## Point defects in crystals that contain oxygen and their substitution energy and maximum atomic spin moment

Below are 9 point defects in crystals that contain oxygen. Their substitution energy and maximum atomic spin moment were calculated with r2SCAN. The program was GPAW 26.7.0.

| crystal | crystal structure | defect | substitution energy (eV) | max. spin moment of an atom (μB) |
|---|---|---|---|---|
| MnGeO3 | R-3 | Sn-doped, cell of 40 atoms | 0.307 | 4.41 |
| FeBO3 | R-3c | Sn-doped, cell of 40 atoms | -0.291 | 4.10 |
| Fe3O4 | Fd-3m | Cu-doped, cell of 28 atoms | 1.577 | 3.89 |
| Cu2O | Pn-3m | Cr-doped, cell of 24 atoms | -0.432 | 3.59 |
| Ba6Ni5O15 | R32 | Pt-doped, cell of 26 atoms | 0.734 | 1.64 |
| Y2TaNbO8 | C2 | Zr-doped, cell of 24 atoms | 1.969 | 0.69 |
| BaWO4 | I4_1/a | Cl-doped, cell of 24 atoms | 3.225 | 0.66 |
| Si2GeSnO8 | P1 | Al-doped, cell of 24 atoms | 2.664 | 0.25 |
| RbMgBO3 | P6_3/mmc | Ge-doped, cell of 36 atoms | 4.051 | 0.21 |

The maximum atomic spin moment ranges from 0.21 μB for Ge-doped RbMgBO3 to 4.41 μB for Sn-doped MnGeO3. As a rule, a higher substitution energy goes with a smaller maximum atomic spin moment in this table. Compare Sn-doped MnGeO3 with Cr-doped Cu2O. Sn-doped MnGeO3 has a substitution energy of 0.307 eV, Cr-doped Cu2O one of -0.432 eV. Still, Sn-doped MnGeO3 has a larger maximum atomic spin moment, with 4.41 μB against 3.59 μB. The defect energies assume neutral defects. They also assume that atoms go to or come from the pure elements.